## Crystals of three elements, calculated effective hole mass, effective electron mass and minimum direct gap

Calculations with PBE+D3 in CP2K gave the effective hole mass, effective electron mass and minimum direct gap of 10 crystals of three elements, which are listed here. Prior to these calculations, the structures were relaxed with r2SCAN. No calculation is involved in the mean atomic mass, which is determined by the formula.

```
crystal   structure  mean atomic mass (u)  hole mass (mₑ)  electron mass (mₑ)  minimum direct gap (eV)
Zn3SeS2          R3                 56.54            0.37                0.15                      1.8
Cd4Te3Se      I-42m                113.93            0.14                0.05                      0.6
SiGeO4       P2_1/c                 27.45            1.32                0.36                      3.0
LaHO2        P2_1/m                 42.98            2.78                0.50                      4.3
CsRbO2         Imm2                 62.59            1.99                0.60                      1.9
Zn4Te3Se      I-42m                 90.41            0.19                0.09                      1.1
Cd3SeS2          R3                 80.05            0.27                0.10                      0.9
Ga2CdSe4        I-4                 81.11            0.33                0.14                      1.5
Mg3SeS2          R3                 36.00            0.65                0.23                      3.0
InAlN2           Cm                 42.45            1.34                0.18                      1.3
```

Of the crystals listed, LaHO2 has the largest effective hole mass (2.78 mₑ) and Cd4Te3Se the smallest effective hole mass (0.14 mₑ). Crystals with a larger effective electron mass tend to have a larger effective hole mass. The tendency does not hold for SiGeO4 and InAlN2. Although SiGeO4 has the larger effective electron mass, 0.36 mₑ compared with 0.18 mₑ, its effective hole mass of 1.32 mₑ is smaller than the 1.34 mₑ of InAlN2.